Below are band gap and formation energy of 9 crystals that contain yttrium. All values were calculated in SIESTA with PBE.

| crystal | structure | band gap (eV) | formation energy (eV/atom) |
|---|---|---|---|
| YZnNi4 | Cmmm | 0.00 | −0.377 |
| KYGa2Sb2 | Pmm2 | 0.00 | −0.391 |
| YAgSi | P-62m | 0.00 | −0.636 |
| YGa2N3 | Immm | 0.65 | −0.660 |
| YAl3N4 | Pm-3m | 1.32 | −1.100 |
| YSc2In2N5 | Immm | 1.01 | −1.143 |
| NaYS2 | R-3m | 2.26 | −1.961 |
| RbYMo2O6 | P4/mmm | 0.00 | −2.251 |
| La2YScO6 | Pm | 3.53 | −3.507 |

On the whole, the band gap is smaller where the formation energy is higher. The trend does not hold for YAl3N4 and RbYMo2O6. YAl3N4 has the higher formation energy, −1.100 eV/atom against −2.251 eV/atom, but its band gap is larger, 1.32 eV against 0.00 eV. The highest formation energy belongs to YZnNi4, at −0.377 eV/atom. The lowest formation energy belongs to La2YScO6, at −3.507 eV/atom.